### Table of density of states near the Fermi level and maximum atomic spin moment for single layers

The table lists the density of states near the Fermi level and maximum atomic spin moment of 10 single layers, as calculated with PBEsol in FLEUR MaX-R8.1. Relaxation of the crystal structures had been carried out with PBE in advance.

<table>
<tr><th>crystal</th><th>DOS within 0.2 eV of the Fermi level (states/eV per atom)</th><th>max. spin moment of an atom (μB)</th></tr>
<tr><td>Fe2AsI</td><td>0.6</td><td>2.5</td></tr>
<tr><td>VMoSe4</td><td>0.7</td><td>0.0</td></tr>
<tr><td>HfVS4</td><td>0.5</td><td>1.0</td></tr>
<tr><td>TiCl3</td><td>0.8</td><td>0.8</td></tr>
<tr><td>VSnS4</td><td>0.4</td><td>0.7</td></tr>
<tr><td>ZrTiV2S8</td><td>0.5</td><td>0.9</td></tr>
<tr><td>PtMoTe4</td><td>0.8</td><td>0.0</td></tr>
<tr><td>CoBr2</td><td>1.8</td><td>2.3</td></tr>
<tr><td>FeBr2</td><td>1.0</td><td>3.5</td></tr>
<tr><td>NbCrTe4</td><td>0.5</td><td>2.5</td></tr>
</table>

No systematic connection between the maximum atomic spin moment and the density of states near the Fermi level can be made out from the values listed. A mean maximum atomic spin moment of 0.7 μB is found for the 4 crystals that contain vanadium, compared with 1.9 μB for the rest.